# Ionisation energy, minimum direct gap and electron affinity of selected films that contain sulfur

Using optB88-vdW within CP2K, we calculated the ionisation energy, minimum direct gap and electron affinity of 7 films that contain sulfur. The results are collected in the table. Prior to these calculations, all structures had been relaxed using r2SCAN.

| crystal | crystal structure | film | ionisation energy (eV) | minimum direct gap (eV) | electron affinity (eV) |
|---|---|---|---|---|---|
| HfSnS4(110) | Imma | 5.1 Å | 6.170 | 1.29 | 4.97 |
| Zn3SeS2(010) | Imm2 | 5.8 Å | 5.897 | 2.02 | 3.87 |
| KHgS(001) | C2/m | 7.1 Å | 3.368 | 1.30 | 2.24 |
| Pb2TeS(11-20) | R-3m | 8.7 Å | 4.721 | 1.29 | 3.57 |
| Ba2S3(110) | I4_1md | 8.3 Å | 4.540 | 2.02 | 2.52 |
| ZnHgSeS(11-20) | P3m1 | 4.1 Å | 6.175 | 2.04 | 4.13 |
| ZrS2(100) | Pca2_1 | 6.4 Å | 4.692 | 1.32 | 3.46 |

A higher ionisation energy is, for the most part, accompanied by a larger electron affinity. One departure from the trend concerns ZnHgSeS(11-20) and HfSnS4(110): the ionisation energy of ZnHgSeS(11-20) is higher (6.175 eV versus 6.170 eV), yet its electron affinity (4.13 eV) is smaller than that of HfSnS4(110) (4.97 eV). Of all entries, HfSnS4(110) shows the largest electron affinity, 4.97 eV, whereas the electron affinity of KHgS(001), 2.24 eV, is the smallest.